# The minimum direct gap, density and lattice parameter a of crystals of space group P3m1 that contain selenium

The table below lists the minimum direct gap, density and lattice parameter a of 11 crystals of space group P3m1 that contain selenium, all calculated with LDA in GPAW.

| crystal | minimum direct gap (eV) | density (g/cm³) | a (Å) |
|---|---|---|---|
| Ga2SeS | 1.10 | 4.702 | 3.643 |
| Ga4Se3S | 0.86 | 4.993 | 3.685 |
| GaInSeS | 0.49 | 5.127 | 3.754 |
| GaInSe2 | 0.29 | 5.594 | 3.836 |
| GaInTeSe | 0.28 | 5.760 | 3.983 |
| BeCdHgSe3 | 0.21 | 6.547 | 4.019 |
| Mo2TeSe2S | 0.89 | 7.142 | 3.266 |
| WMoSeS3 | 1.22 | 7.176 | 3.152 |
| Ge2PbTe2Se | 0.41 | 7.306 | 4.161 |
| W4Te3Se5 | 0.66 | 9.936 | 3.328 |
| W2Te3Se | 1.00 | 10.120 | 3.409 |

As a broad tendency, the crystals with the larger minimum direct gap are those with the smaller lattice parameter a, but the tendency admits exceptions. Exceptions exist, and Ga2SeS and Mo2TeSe2S provide one. Although Ga2SeS has the larger minimum direct gap of the two, 1.10 eV against 0.89 eV, its lattice parameter a of 3.643 Å is larger than that of Mo2TeSe2S, 3.266 Å. The same kind of exception appears when Ge2PbTe2Se is set beside GaInTeSe. Here Ge2PbTe2Se has the larger minimum direct gap (0.41 eV, compared with 0.28 eV), and yet its lattice parameter a is larger (4.161 Å, compared with 3.983 Å). Taking the 3 crystals that contain tungsten on their own, we find a mean lattice parameter a of 3.296 Å. For the remaining crystals the mean is 3.793 Å. The lattice parameter a spans a range from 3.152 Å for WMoSeS3 up to 4.161 Å for Ge2PbTe2Se.